## Calculated ionisation energy and electron affinity across films with (111) faces

The ionisation energy and electron affinity of 11 films with (111) faces fill the table below. None of these numbers is measured. VASP computes them all with PBEsol. The structures come from an earlier relaxation with PBE.

```
crystal	crystal structure	film	ionisation energy (eV)	electron affinity (eV)
CdF2(111)	–	10 Å, F at the surface	8.315	5.33
Cd3Br2F4(111)	–	10 Å, Br at the surface	7.131	5.18
K2PtCl6(111)	Fm-3m	17.3 Å	6.688	4.85
Rb2TeCl6(111)	Fm-3m	18.3 Å	6.232	3.58
Cs2TeCl6(111)	Fm-3m	18.7 Å	6.146	3.38
Cs2SnI6(111)	Fm-3m	7.0 Å	5.800	5.13
Cu2O(111)	Pn-3m	10.0 Å	4.923	4.44
Si(111)	diamond	12.6 Å, H-capped	4.743	3.86
Ge(111)	diamond	16.6 Å, H-capped	4.386	4.27
SrH2(111)	fluorite	10.2 Å	4.097	2.69
Mg2Sn(111)	antifluorite	3.9 Å	3.740	3.41
```

Where the ionisation energy is higher, the electron affinity tends to be larger too. Compare Cs2TeCl6(111) with Ge(111). The ionisation energy is higher for Cs2TeCl6(111), 6.146 eV against 4.386 eV, and still the electron affinity of Cs2TeCl6(111) is smaller: 3.38 eV against 4.27 eV. The highest ionisation energy belongs to CdF2(111) (8.315 eV) and the lowest to Mg2Sn(111) (3.740 eV).